# Electron affinity and mean nearest-neighbour distance of films that contain sulfur

The table below lists the electron affinity and mean nearest-neighbour distance of 7 films that contain sulfur, all calculated with optB88-vdW in SIESTA 5.4.2.

| crystal | crystal structure | film | electron affinity (eV) | mean nearest-neighbour distance (Å) |
|---|---|---|---|---|
| Ba2SrS3(001) | – | 9 Å, Ba at the surface | 1.149 | 2.9561 |
| SrS(001) | – | 9 Å, Sr at the surface | 1.665 | 2.9553 |
| SrCa2S3(001) | – | 9 Å, Ca at the surface | 2.257 | 2.8977 |
| SrPb2S3(001) | – | 9 Å, Pb at the surface | 3.444 | 2.9548 |
| NaBiS2(11-20) | R-3m | 6.1 Å | 4.101 | 2.8186 |
| Cd3Te2S(110) | – | 14 Å, S at the surface | 4.488 | 2.6886 |
| ZrSnS4(110) | Imma | 5.1 Å | 5.087 | 2.4507 |

There is a tendency for a larger mean nearest-neighbour distance to go with a smaller electron affinity. It is a tendency, not a strict rule. An example that does not fit is SrPb2S3(001), whose mean nearest-neighbour distance of 2.9548 Å is larger than the 2.8977 Å of SrCa2S3(001), while its electron affinity, at 3.444 eV, is larger than the 2.257 eV of SrCa2S3(001).